# The minimum direct gaps of crystals that contain chlorine

The calculations cover 7 crystals that contain chlorine. They were run with revPBE in GPAW 26.7.0. The table collects the resulting minimum direct gaps. Before these calculations, all structures had been relaxed with r2SCAN. Note the difference in origin: the mean atomic mass is set by the formula, while the other values are calculated.

```
crystal	mean atomic mass (u)	minimum direct gap (eV)
Cs2NaYCl6 (Fm-3m)	59	5.2
K5PS4Cl2 (Amm2)	35	3.1
In5PS4Cl2 (Amm2)	67	1.1
Cd4P6ICl (C2)	66	1.6
Ag5PS4Cl2 (Amm2)	64	1.8
CsAuCl3 (I4/mmm)	87	0.7
Li5PS4Cl2 (Amm2)	22	3.0
```

A higher mean atomic mass usually means a smaller minimum direct gap in this table. The link is a tendency, not an exact one. Cs2NaYCl6 and Li5PS4Cl2 do not fit the tendency. Cs2NaYCl6 has a higher mean atomic mass (59 u, against 22 u for Li5PS4Cl2). Its minimum direct gap is larger all the same (5.2 eV, against 3.0 eV). Of all crystals in the table, Cs2NaYCl6 has the largest minimum direct gap, at 5.2 eV. The smallest minimum direct gap belongs to CsAuCl3, at 0.7 eV.